### Density, elastic constant C11 and bulk modulus of crystals of three elements

For 10 crystals of three elements, the table gives the density, elastic constant C11 and bulk modulus as calculated with PET-OMAD-S in UPET.

| crystal | structure | density (g/cm³) | C11 (GPa) | bulk modulus (GPa) |
|---|---|---|---|---|
| Mg3Te2Se | P3m1 | 3.7 | 56 | 37 |
| LaIn3Si2 | P6/mmm | 6.3 | 62 | 58 |
| KZnSb | P6_3/mmc | 4.1 | 88 | 27 |
| GaIr2Sn | P-6m2 | 13.5 | 168 | 165 |
| Al2Cu4Pt | R3m | 9.1 | 218 | 139 |
| PdIrO2 | R-3m | 11.0 | 258 | 204 |
| Si7PbC8 | F-43m | 4.6 | 326 | 195 |
| Ta3SiC2 | P6_3/mmc | 13.0 | 335 | 237 |
| AgPtMo6 | Pm-3 | 11.9 | 448 | 254 |
| HfMoN2 | P4/mmm | 11.8 | 487 | 321 |

In most cases, a crystal with a higher elastic constant C11 also has a higher bulk modulus. KZnSb and Mg3Te2Se are an exception. With 88 GPa against 56 GPa, KZnSb has the higher elastic constant C11, yet its bulk modulus of 27 GPa is lower than the 37 GPa of Mg3Te2Se. At 487 GPa, the elastic constant C11 of HfMoN2 is the highest in the table. At 56 GPa, that of Mg3Te2Se is the lowest.